The table covers 7 crystals of four elements. For each one it lists the effective hole mass, mean nearest-neighbour distance, density and minimum direct gap, as calculated in SIESTA with PBE.

| crystal | structure | hole mass (mₑ) | mean nearest-neighbour distance (Å) | density (g/cm³) | minimum direct gap (eV) |
|---|---|---|---|---|---|
| ScGaB2N4 | P-42m | 1.266 | 1.7481 | 4.34 | 2.61 |
| KLiTa2S6 | R3 | 1.083 | 2.4189 | 4.61 | 1.01 |
| ZrHfPb2O6 | P4mm | 0.636 | 2.1694 | 8.77 | 2.59 |
| TaAlPb2O6 | Amm2 | 0.504 | 2.1110 | 9.49 | 1.51 |
| Al2Ga2AsP3 | Pm | 0.288 | 2.4032 | 3.43 | 1.43 |
| Cd5TeSe3S | Imm2 | 0.181 | 2.6630 | 5.35 | 0.50 |
| Al3GaSb2As2 | Fmm2 | 0.130 | 2.5717 | 4.16 | 0.55 |

Of all the crystals listed, TaAlPb2O6 has the highest density (9.49 g/cm³) and Al2Ga2AsP3 the lowest (3.43 g/cm³). In this table there is no clear relation between density and effective hole mass.